Calculated maximum gap near the Fermi level and distance to the site's neighbours of point defects in crystals that contain carbon

This table holds calculated maximum gap near the Fermi level and distance to the site's neighbours for 9 point defects in crystals that contain carbon, obtained with PBEsol in the unnamed code.

```
crystal  crystal structure                      defect  max. gap near the Fermi level (eV)  mean distance to neighbours (Å)
VGaC2                   Cm                       10% W                                0.38                            1.971
Si4SnC5                 Cm  Al-doped, cell of 50 atoms                                0.88                            2.018
SiC                 P6_3mc                    3.12% Sn                                1.54                            2.074
HfSi7C8                 Pm                     12.5% N                                1.21                            1.934
CdCN2                 R-3m                      25% Ga                                0.78                            2.235
Mg2C          antifluorite  Pb-doped, cell of 48 atoms                                0.53                            2.589
Y2C3N6                C2/m  Ga-doped, cell of 33 atoms                                2.52                            1.730
C                  diamond                     6.25% N                                2.39                            1.603
Sc4C3                I-43d  Cd-doped, cell of 28 atoms                                0.31                            2.309
```

As a tendency, crystals with a larger maximum gap near the Fermi level showed a smaller distance to the site's neighbours. This did not hold for SiC with 3.12% Sn and VGaC2 with 10% W. SiC with 3.12% Sn had a larger maximum gap near the Fermi level (1.54 eV, against 0.38 eV for VGaC2 with 10% W), and yet its distance to the site's neighbours was larger: 2.074 Å against 1.971 Å.